**Comparing band gaps in crystals of space group C222 that contain tin**

We calculated the band gaps of 6 crystals of space group C222 that contain tin with PBE, using Quantum ESPRESSO 7.5. The results are shown in the table below. These calculations did not relax the structures themselves. The structures had already been relaxed with PBEsol. The mean atomic mass is not a result of the calculations. It follows directly from the chemical formula.

```
crystal,band gap (eV),mean atomic mass (u)
Hf2SnO6,3.737,63.5
AuPdSn8,0.000,125.3
Sn2Te6C,0.000,112.8
Sn2CO6,1.726,38.4
Si2SnO6,3.387,30.1
NiAuSn8,0.000,120.5
```

In this table, a larger band gap mostly comes with a lower mean atomic mass. We should read this as a tendency, since not every pair of crystals follows it. Hf2SnO6 does not follow this pattern. Its band gap of 3.737 eV is larger than the 1.726 eV of Sn2CO6, yet its mean atomic mass, 63.5 u, is higher than that of Sn2CO6 (38.4 u). On average, the band gap is 2.950 eV for the 3 crystals that contain oxygen and 0.000 eV for all the others.